Calculated degree of spin polarisation near the Fermi level and formation energy of crystals of space group P4/mmm

The table lists the degree of spin polarisation near the Fermi level and formation energy of 12 crystals of space group P4/mmm, as calculated with PBEsol in Quantum ESPRESSO 7.5. The mean atomic mass given in the table is derived from the formula, not from the calculations.

```
crystal     mean atomic mass (u)  degree of spin polarisation (%)  formation energy (eV/atom)
BaFe2SnO6                   46.4                                9                      -1.603
Ba2NbVO6                    51.5                               45                      -2.896
TiVFe2                      52.6                               58                      -0.295
Fe5Co4Pd                    62.1                               56                      -0.026
Mn3Zn4Mo                    65.3                               14                       0.164
TaFePb2O6                   74.7                               47                      -1.831
CoNi6Pt                     75.8                               73                      -0.026
BaCr2Sb2S                   86.2                               45                      -0.507
CrCuTe2                     92.7                               40                       0.089
BaRu2Sb2S                  102.5                                4                      -0.367
Ta4Co4NiRu                 111.9                                7                      -0.129
FeCuPt2                    127.4                               61                      -0.163
```

No systematic connection is found between the degree of spin polarisation near the Fermi level and the mean atomic mass of the crystals listed. Among the crystals listed, CoNi6Pt has the highest degree of spin polarisation near the Fermi level, at 73 %, and BaRu2Sb2S the lowest, at 4 %.